This page gathers net spin moment per atom and density of states near the Fermi level for 9 crystals of three elements. None of these numbers are measured. They come from optB88-vdW calculations run in VASP. Before running these calculations, we relaxed all structures with PBEsol. Unlike the other columns, the mean atomic mass is taken from the formula and not from the calculations.

| crystal | structure | net moment per atom (μB) | mean atomic mass (u) | DOS within 0.2 eV of the Fermi level (states/eV per atom) |
|---|---|---|---|---|
| CrGe2Se3 | Immm | 0.667 | 72 | 0.268 |
| SrRuO3 | cubic perovskite | 0.319 | 47 | 0.548 |
| NbVO4 | Cmmm | 0.296 | 35 | 0.552 |
| NbVO4 | I-4m2 | 0.307 | 35 | 0.553 |
| CrFeAs2 | P-3m1 | 0.611 | 64 | 0.589 |
| BaRuO3 | cubic perovskite | 0.261 | 57 | 0.659 |
| Mn2SiGe | P2_1 | 0.484 | 53 | 0.679 |
| Co2PdPt | P2_1/m | 1.048 | 105 | 1.098 |
| MnCo2Pd | P2_1/m | 0.532 | 70 | 1.479 |

- The largest net spin moment per atom in the table belongs to Co2PdPt (1.048 μB). The smallest net spin moment per atom belongs to BaRuO3 (0.261 μB).
- On the whole, a higher mean atomic mass goes with a larger net spin moment per atom in this table. Expect some exceptions.
- An example that breaks the pattern: BaRuO3 (mean atomic mass 57 u, net spin moment per atom 0.261 μB) and SrRuO3 (mean atomic mass 47 u, net spin moment per atom 0.319 μB). Although the mean atomic mass of BaRuO3 is higher, its net spin moment per atom is smaller.
- The 4 crystals that contain oxygen have a mean net spin moment per atom of 0.296 μB. For the others the mean is 0.668 μB.